Crystals of space group Cm compared by density and volume per atom

Calculations with PBE+D3(BJ) in VASP provided the density and volume per atom of 13 crystals of space group Cm, which are summarized in the table below. Note on the table: the mean atomic mass follows from the formula and is not an output of the calculations.

| crystal | mean atomic mass (u) | density (g/cm³) | volume per atom (Å³) |
|---|---|---|---|
| ZrHfNbTe6 | 125.36 | 7.70 | 27.0 |
| Bi2Sb2Te2Se3S | 118.57 | 6.85 | 28.7 |
| In4Te3S3 | 93.83 | 5.75 | 27.1 |
| Ti2As3P2Cl3 | 48.88 | 3.95 | 20.5 |
| AlInSe3 | 75.74 | 5.25 | 23.9 |
| InBiTe2S | 122.21 | 6.97 | 29.1 |
| CdSnO2 | 65.78 | 5.82 | 18.8 |
| Hf2Sn2Se3S5 | 82.63 | 5.86 | 23.4 |
| Li3AuH4O4 | 23.82 | 4.46 | 8.9 |
| NbFeSe4 | 77.44 | 6.57 | 19.6 |
| Sb4Te4SeS | 110.85 | 6.33 | 29.1 |
| CdSnS2 | 73.81 | 5.56 | 22.0 |
| Zr4TeSe4S3 | 75.38 | 5.21 | 24.0 |

- Of all entries, Ti2As3P2Cl3 shows the lowest density, 3.95 g/cm³, and ZrHfNbTe6 the highest, 7.70 g/cm³.
- The mean atomic mass and the density tend to rise together: a higher mean atomic mass usually comes with a higher density.
- Not every pair follows the rule. For AlInSe3 the mean atomic mass is 75.74 u and for CdSnO2 it is 65.78 u, yet the density of AlInSe3 (5.25 g/cm³) is lower than that of CdSnO2 (5.82 g/cm³).
- Since density equals mean atomic mass over volume per atom, AlInSe3 can be less dense than CdSnO2 despite its heavier atoms. This is the case here, because each atom of AlInSe3 occupies 23.9 Å³ against 18.8 Å³ for CdSnO2.
- The comparison of In4Te3S3 with NbFeSe4 also runs against the tendency. Although the mean atomic mass of In4Te3S3 is higher (93.83 u against 77.44 u), its density of 5.75 g/cm³ is lower than the 6.57 g/cm³ found for NbFeSe4.
- Although the atoms of In4Te3S3 are heavier than those of NbFeSe4, In4Te3S3 is the less dense of the two. This follows from the volume per atom, which is 27.1 Å³ for In4Te3S3 and 19.6 Å³ for NbFeSe4. Since density is mean atomic mass over volume per atom, the larger volume outweighs the heavier atoms.
- Among the entries, 6 contain tellurium. Their mean density is 6.47 g/cm³, compared with 5.35 g/cm³ for the rest.